# Density of states near the Fermi level and defect formation energy computed for point defects in crystals that contain aluminium

Here are 11 point defects in crystals that contain aluminium with their density of states near the Fermi level and defect formation energy. The values were calculated with PBE, using VASP.

| crystal | crystal structure | defect | DOS within 0.4 eV of the Fermi level (states/eV per atom) | defect formation energy (eV) |
|---|---|---|---|---|
| TiAl | P4/mmm | Ti-on-Al antisite, cell of 32 atoms | 0.95 | 0.2 |
| TiAl3Ni2 | P-3m1 | Al vacancy (next to 6 Al and 6 Ni), cell of 23 atoms | 0.76 | 1.9 |
| Al4Ni3 | C2/m | Ni-on-Al antisite (site 2 of 2), cell of 35 atoms | 0.55 | 2.4 |
| MnAl4Cu | I422 | Mn-on-Al antisite, cell of 24 atoms | 0.48 | 0.9 |
| TiTaAl4 | Amm2 | Al vacancy (site 2 of 4), cell of 35 atoms | 0.45 | 1.6 |
| Al4CuRu | R-3m | Cu-on-Ru antisite, cell of 24 atoms | 0.40 | 0.5 |
| MgAlAu2 | P6_3/mmc | Al vacancy, cell of 31 atoms | 0.26 | 1.3 |
| Na2Al2SiGe | P4mm | Al vacancy, cell of 23 atoms | 0.24 | 1.3 |
| Al5GaAs2N4 | P3m1 | Al vacancy (site 4 of 5), cell of 35 atoms | 0.16 | 2.0 |
| Al3In3P2N4 | P3m1 | In-on-Al antisite (next to 3 N and 1 P), cell of 36 atoms | 0.10 | 0.9 |
| AlGa5P2N4 | P3m1 | Al-on-Ga antisite (site 4 of 5), cell of 36 atoms | 0.07 | -1.6 |

The defect formation energy ranges from -1.6 eV for the Al-on-Ga antisite in AlGa5P2N4 up to 2.4 eV for the Ni-on-Al antisite in Al4Ni3. Knowing the density of states near the Fermi level of a crystal here tells you little about its defect formation energy.

The defects are neutral, and their energies refer to atoms exchanged with the pure elements.